We calculated density and band gap for 13 crystals of space group R-3m that contain oxygen with vdW-DF-cx in SIESTA, and the results are collected in the table below. The mean atomic mass column is worked out from the formula and is not an output of the calculations.

| crystal | mean atomic mass (u) | density (g/cm³) | band gap (eV) |
|---|---|---|---|
| LiAlO2 | 16.48 | 3.3 | 6.145 |
| ZrHfO4 | 55.62 | 8.5 | 3.382 |
| Mg3Zn2O5 | 28.37 | 4.8 | 2.848 |
| LaCuO2 | 58.61 | 5.4 | 2.556 |
| HfSnO4 | 60.20 | 9.0 | 1.923 |
| Li2TaCo3O8 | 35.69 | 6.1 | 0.782 |
| Li2NbCo3O8 | 29.40 | 5.1 | 0.702 |
| Cu3AgO2 | 55.08 | 6.5 | 0.645 |
| GaAgO2 | 52.40 | 7.1 | 0.587 |
| CoCuO2 | 38.62 | 6.6 | 0.370 |
| Li2VCo3O8 | 26.40 | 4.8 | 0.256 |
| InCuO2 | 52.59 | 6.2 | 0.245 |
| Ca2O | 32.05 | 2.5 | 0.000 |

The largest band gap in the table belongs to LiAlO2, at 6.145 eV, and the smallest to Ca2O, at 0.000 eV. We could not find any clear link between band gap and density in these results. In Li2VCo3O8 0.256 eV, Li2NbCo3O8 0.702 eV, Li2TaCo3O8 0.782 eV, where only one element changes down a group, the band gap increases step by step.